Calculated formation energy and Young's modulus of crystals that contain tin

Here you will find 8 crystals that contain tin, each with its formation energy and Young's modulus. None of these values are measured. They come from SevenNet-0 calculations run in SevenNet 0.13.0.

```json
[
  {"crystal": "Mg4SiSnO8 (F-43m)", "formation energy (eV/atom)": -2.50, "Young's modulus (GPa)": 183.65},
  {"crystal": "HfSiGeSnO8 (I-4m2)", "formation energy (eV/atom)": -2.37, "Young's modulus (GPa)": 218.55},
  {"crystal": "Si2SnCO8 (C2)", "formation energy (eV/atom)": -1.95, "Young's modulus (GPa)": 67.56},
  {"crystal": "SiGeSn2O8 (Cmmm)", "formation energy (eV/atom)": -1.84, "Young's modulus (GPa)": 279.35},
  {"crystal": "Ni3Sn (Cu3Au type)", "formation energy (eV/atom)": -0.20, "Young's modulus (GPa)": 144.64},
  {"crystal": "NiAgSn2 (P-3m1)", "formation energy (eV/atom)": -0.13, "Young's modulus (GPa)": 58.93},
  {"crystal": "Cu3Ag3Sn2 (Amm2)", "formation energy (eV/atom)": 0.03, "Young's modulus (GPa)": 38.44},
  {"crystal": "Ge3Sn2Pb3 (Pm)", "formation energy (eV/atom)": 0.20, "Young's modulus (GPa)": 21.56}
]
```

The highest formation energy here is that of Ge3Sn2Pb3, 0.20 eV/atom, and the lowest is that of Mg4SiSnO8, -2.50 eV/atom. Across the table, a higher Young's modulus tends to go with a lower formation energy. SiGeSn2O8 and Mg4SiSnO8 are an example where the tendency fails: the Young's modulus of SiGeSn2O8 is higher (279.35 GPa against 183.65 GPa), and still its formation energy, -1.84 eV/atom, is higher than the -2.50 eV/atom found for Mg4SiSnO8. If you separate the 4 crystals that contain oxygen from the others, their mean formation energy is -2.17 eV/atom, against -0.03 eV/atom for the remainder.